Results: mean nearest-neighbour distance, band gap and lattice parameter c of crystals of space group P4/nmm that contain chlorine

For 7 crystals of space group P4/nmm that contain chlorine, we calculated the mean nearest-neighbour distance, band gap and lattice parameter c with SCAN in VASP, and the results are collected below. The mean atomic mass was worked out from the formula of each crystal, not from the calculations.

```
crystal  mean atomic mass (u)  mean nearest-neighbour distance (Å)  band gap (eV)  c (Å)
YClO                    46.79                                 2.51           5.57  6.638
CaClF                   31.51                                 2.55           6.30  6.829
LaClO                   63.45                                 2.64           4.65  6.926
SrClF                   47.36                                 2.69           6.49  6.960
BaClF                   63.93                                 2.83           5.95  7.207
PbClF                   87.22                                 2.71           3.76  7.241
LaTeCl                 100.65                                 3.12           0.99  8.302
```

A larger lattice parameter c tends to go with a larger mean nearest-neighbour distance, although not in every case. One exception is PbClF against BaClF: PbClF has the larger lattice parameter c (7.241 Å against 7.207 Å), yet its mean nearest-neighbour distance is smaller, at 2.71 Å compared with 2.83 Å. The lattice parameter c is largest for LaTeCl and smallest for YClO, at 8.302 Å and 6.638 Å respectively.